### Crystals of space group Cmc2_1 that contain oxygen: volume per atom, effective electron mass, band gap and formation energy

The table below gathers 11 crystals of space group Cmc2_1 that contain oxygen and gives their volume per atom, effective electron mass, band gap and formation energy, all calculated with r2SCAN in VASP.

```
crystal   volume per atom (Å³)  electron mass (mₑ)  band gap (eV)  formation energy (eV/atom)
In4CO4                  18.569                 0.2           1.46                     -1.0998
Zn2CdO3                 13.210                 0.1           0.66                     -1.5037
MgCd3O4                 15.068                 0.2           0.86                     -1.6116
Si2N2O                  11.871                 0.5           5.63                     -1.8764
MgZn3O4                 11.851                 0.3           1.83                     -1.9811
Na2GeO3                 13.704                 0.4           3.75                     -1.9865
Na2SiO3                 12.697                 0.5           4.68                     -2.5954
Li2SiO3                  9.719                 0.6           6.12                     -2.7839
Zr3N2O3                 14.390                 1.3           3.23                     -2.8992
Mg3Hf2O7                11.152                 0.5           5.31                     -3.3818
LaTaO4                  13.709                 1.5           3.84                     -3.5606
```

There is a general trend linking the two properties. Crystals whose effective electron mass is larger mostly have a band gap that is larger too. The comparison between Zr3N2O3 and Si2N2O breaks the pattern. The effective electron mass is 1.3 mₑ for Zr3N2O3 and 0.5 mₑ for Si2N2O, but the band gap of Zr3N2O3, 3.23 eV, is smaller than the 5.63 eV found for Si2N2O. Another counterexample comes from LaTaO4 and Li2SiO3. Although LaTaO4 has a larger effective electron mass (1.5 mₑ versus 0.6 mₑ), its band gap is smaller than that of Li2SiO3, at 3.84 eV against 6.12 eV. At one end of the range stands Li2SiO3, whose band gap of 6.12 eV is the largest here. At the other end is Zn2CdO3, with 0.66 eV. Taken as a group, the 3 crystals that contain silicon reach an average band gap of 5.48 eV, whereas the rest average 2.62 eV.